# Outward shift of the neighbours, density of states near the Fermi level and defect formation energy of point defects in crystals that contain oxygen

Below are the outward shift of the neighbours, density of states near the Fermi level and defect formation energy for 8 point defects in crystals that contain oxygen. All values were calculated with r2SCAN using VASP 6.6.1.

| crystal | crystal structure | defect | mean outward shift of neighbours (Å) | DOS within 0.4 eV of the Fermi level (states/eV per atom) | defect formation energy (eV) |
|---|---|---|---|---|---|
| Mg2ZnHgO4 | P4/mmm | Mg vacancy, cell of 31 atoms | 0.21 | 0.1 | 3.998 |
| Na2TaZnO4 | P-6m2 | Na-on-Zn antisite, cell of 32 atoms | 0.17 | 0.1 | -1.817 |
| ReO3 | ReO3 type | Re vacancy, cell of 31 atoms | 0.11 | 0.4 | 12.547 |
| IrO2 | rutile | Ir vacancy, cell of 23 atoms | 0.10 | 0.5 | 1.110 |
| Na3InO2 | Pmmm | O vacancy (next to 2 In and 4 Na), cell of 23 atoms | 0.10 | 0.2 | 1.459 |
| TiIr2WO8 | Cmm2 | Ir vacancy (site 2 of 2), cell of 23 atoms | 0.07 | 0.4 | 0.806 |
| Bi2TeO2 | I4/mmm | Te-on-Bi antisite, cell of 25 atoms | -0.13 | 0.1 | 2.115 |
| InAuO2 | R-3m | O vacancy, cell of 27 atoms | -0.27 | 0.0 | 2.759 |

For these crystals, the defect formation energy does not follow the density of states near the Fermi level in any clear way. At the top of the range of defect formation energy is the Re vacancy in ReO3 with 12.547 eV. At the bottom is the Na-on-Zn antisite in Na2TaZnO4 with -1.817 eV.

Here the defects are treated as neutral, with their energies given for exchange of atoms with the pure elements.